# Crystals with the rock-salt structure: calculated shear modulus and lattice parameter a

The table below lists the shear modulus and lattice parameter a of 8 crystals with the rock-salt structure, as calculated with PET-MAD-S 1.6 in UPET 0.3.1.

| crystal | shear modulus (GPa) | a (Å) |
|---|---|---|
| InN | 105.89 | 4.653 |
| AlSb | 21.86 | 5.727 |
| LaBi | 23.10 | 6.655 |
| TaN | 59.06 | 4.394 |
| YN | 120.54 | 4.907 |
| InAs | 30.33 | 5.686 |
| InP | 49.52 | 5.492 |
| InSb | 26.30 | 6.077 |

In general, crystals with a higher shear modulus have a smaller lattice parameter a, although the relation is not strict. This does not hold for YN and TaN. The shear modulus is 120.54 GPa for YN and 59.06 GPa for TaN, whereas the lattice parameter a is 4.907 Å for YN and 4.394 Å for TaN, so that the lattice parameter a of YN is larger. A mean shear modulus of 95.16 GPa is obtained for the 3 crystals that contain nitrogen, against 30.22 GPa for all others.